Crystals that contain tin: calculated Young's modulus and longitudinal speed of sound

Listed below are the Young's modulus and longitudinal speed of sound of 15 crystals that contain tin. All values were calculated at the MACE-MPA-0 level, with MACE used throughout. Such calculations leave open whether all of these crystals can be produced, and some of them exist only on paper.

| crystal | structure | Young's modulus (GPa) | longitudinal speed of sound (km/s) |
|---|---|---|---|
| AgSn3 | P-6m2 | 10 | 2.68 |
| SrSn2Pb | P4/mmm | 47 | 2.85 |
| CdCu2SnSe3S | Cm | 49 | 3.79 |
| MgSnPbSe3 | P3m1 | 58 | 3.59 |
| Zn2Cu4GeSnSe8 | Amm2 | 58 | 4.00 |
| Si4Ge3Sn3 | Imm2 | 61 | 4.56 |
| CoAg2Sn | Pmm2 | 69 | 3.62 |
| NiCuAuSn | Pmn2_1 | 78 | 3.67 |
| NiAuSnSb | P3m1 | 84 | 3.61 |
| AlGaCd3SnO8 | Cm | 104 | 5.48 |
| Pd6SiGeSn | P-6 | 105 | 4.34 |
| Zr3Si4SnS2O14 | Pm | 125 | 6.40 |
| ZnCuSn2O6 | R3 | 132 | 5.96 |
| Hf4Zn3SnO12 | Im-3 | 211 | 5.97 |
| ZrHfGeSnO8 | Pmmm | 231 | 6.78 |

Of all entries, ZrHfGeSnO8 has the highest longitudinal speed of sound and AgSn3 the lowest, with 6.78 km/s and 2.68 km/s respectively. Crystals with a higher Young's modulus tend to have a higher longitudinal speed of sound as well. Not every pair fits. For NiAuSnSb the Young's modulus is 84 GPa and the longitudinal speed of sound is 3.61 km/s. For Zn2Cu4GeSnSe8 they are 58 GPa and 4.00 km/s. The longitudinal speed of sound of NiAuSnSb is lower, although its Young's modulus is higher. When the crystals are divided according to whether they contain oxygen, mean longitudinal speeds of sound of 6.12 km/s (for the 5 that do) and 3.67 km/s (for the others) are found.